The bulk modulus, shear modulus and mean nearest-neighbour distance of crystals that contain silicon

This table gathers bulk modulus, shear modulus and mean nearest-neighbour distance for 13 crystals that contain silicon. All of them came from MACE-MPA-0 calculations run in MACE 0.3.16.

| crystal | structure | bulk modulus (GPa) | shear modulus (GPa) | mean nearest-neighbour distance (Å) |
|---|---|---|---|---|
| GaInSiGeO7 | P1 | 133 | 55.4 | 1.76 |
| Si3Sn | Fmm2 | 59 | 20.1 | 2.44 |
| HfSi4Ge3O16 | P1 | 27 | 19.9 | 1.68 |
| Si11Ge3C2 | Cm | 73 | 38.7 | 2.16 |
| SiSnSe4 | I-4 | 15 | 9.5 | 2.35 |
| MgSiAs2 | Pna2_1 | 66 | 23.5 | 2.44 |
| Ti2NiMoSi4 | Pm | 139 | 67.0 | 2.37 |
| Si3N4 | Fd-3m | 328 | 275.8 | 1.82 |
| TiNbSi4 | C2/m | 161 | 91.5 | 2.50 |
| In2SiGeO7 | C2/m | 127 | 50.6 | 1.78 |
| Ta4CoNi3Si4 | Pm | 247 | 115.7 | 2.40 |
| ZrHfMoSi6 | P2 | 185 | 99.1 | 2.59 |
| YAlSi2O7 | C2 | 155 | 72.5 | 1.71 |

The largest mean nearest-neighbour distance belonged to ZrHfMoSi6 (2.59 Å), the smallest to HfSi4Ge3O16 (1.68 Å). No clear link between the bulk modulus and the mean nearest-neighbour distance emerged from these values.